The values in this table come from PBEsol calculations in VASP and cover the mean nearest-neighbour distance, formation energy, density and effective electron mass of 8 crystals of space group Aem2.

| crystal | mean nearest-neighbour distance (Å) | formation energy (eV/atom) | density (g/cm³) | electron mass (mₑ) |
|---|---|---|---|---|
| Mg2SiSnN4 | 1.86 | -0.8166 | 4.3 | 0.2 |
| Zn2GaAgS4 | 2.31 | -0.6415 | 4.5 | 0.1 |
| GaInHgS4 | 2.36 | -0.4959 | 5.2 | 0.1 |
| CdAg2SiSe4 | 2.41 | -0.3162 | 5.6 | 0.1 |
| ZnCd2HgSe2S2 | 2.47 | -0.5068 | 5.9 | 0.1 |
| MgZnSnSe4 | 2.50 | -0.6444 | 4.7 | 0.2 |
| ZnIn2Se4 | 2.52 | -0.5501 | 5.5 | 0.1 |
| ZnCdSiTe4 | 2.58 | -0.2128 | 5.4 | 0.7 |

The table shows a tendency for the formation energy to increase along with the density. Counter to this tendency, the formation energy of ZnCd2HgSe2S2 (-0.5068 eV/atom) is lower than that of ZnCdSiTe4 (-0.2128 eV/atom), even though the density of ZnCd2HgSe2S2 is higher (5.9 g/cm³ vs 5.4 g/cm³). Averaged over the 3 crystals that contain cadmium, the density is 5.6 g/cm³, compared with 4.8 g/cm³ for the rest. Of all entries, ZnCd2HgSe2S2 reaches the highest density (5.9 g/cm³), while Mg2SiSnN4 shows the lowest (4.3 g/cm³).